This table gives the maximum atomic spin moments of 6 crystals that contain molybdenum. The values come from PBEsol calculations run in SIESTA. A prior relaxation with r2SCAN provided the structures for these calculations. No calculation was needed for the mean atomic mass. The formula determines it.

```
crystal	structure	mean atomic mass (u)	max. spin moment of an atom (μB)
Co6WMo	P-6m2	79.17	0.248
CsIn2MoF6	Fm-3m	57.25	2.408
RbIn2MoF6	Fm-3m	52.50	2.477
Ba2WMoO6	Fm-3m	65.04	0.966
KIn2MoF6	Fm-3m	47.87	2.484
Co5RhMo2	Amm2	73.68	0.522
```

Without exception, the sequence by maximum atomic spin moment inverts the sequence by mean atomic mass. In the series KIn2MoF6 2.484 μB, RbIn2MoF6 2.477 μB, CsIn2MoF6 2.408 μB, only one element changes, moving down its group. The maximum atomic spin moment decreases every time. The largest maximum atomic spin moment in the table belongs to KIn2MoF6, at 2.484 μB. The smallest belongs to Co6WMo, at 0.248 μB.